### Calculated volume per atom and shortest interatomic distance of elemental crystals

For 12 elemental crystals, we collect here the volume per atom and shortest interatomic distance as obtained from r2SCAN calculations carried out in the unnamed code.

```
crystal,volume per atom (Å³),shortest distance (Å)
Pb (bcc),31.03,3.43
V (bcc),13.27,2.58
Na (bcc),37.63,3.66
Sn (diamond),35.39,2.84
Sn (I4_1/amd),27.63,3.05
W (bcc),15.92,2.75
Nb (bcc),18.04,2.86
Cr (bcc),11.34,2.45
Ti (P6/mmm),17.06,2.64
Al (fcc),15.92,2.82
La (P6_3/mmc),37.33,3.72
Mo (bcc),15.64,2.73
```

On the whole, the volume per atom is larger where the shortest interatomic distance is larger, although the trend is not strict. Among the departures from this tendency is Sn (I4_1/amd). Its shortest interatomic distance of 3.05 Å exceeds the 2.84 Å of Sn (diamond), whereas its volume per atom (27.63 Å³) is smaller than the 35.39 Å³ found for Sn (diamond). Among these crystals, La has the largest shortest interatomic distance, at 3.72 Å, while Cr has the smallest, at 2.45 Å. Although the shortest interatomic distance of Sn (diamond) (2.84 Å) is close to that of Nb (2.86 Å), the volume per atom is quite different: 35.39 Å³ for Sn (diamond) against 18.04 Å³ for Nb.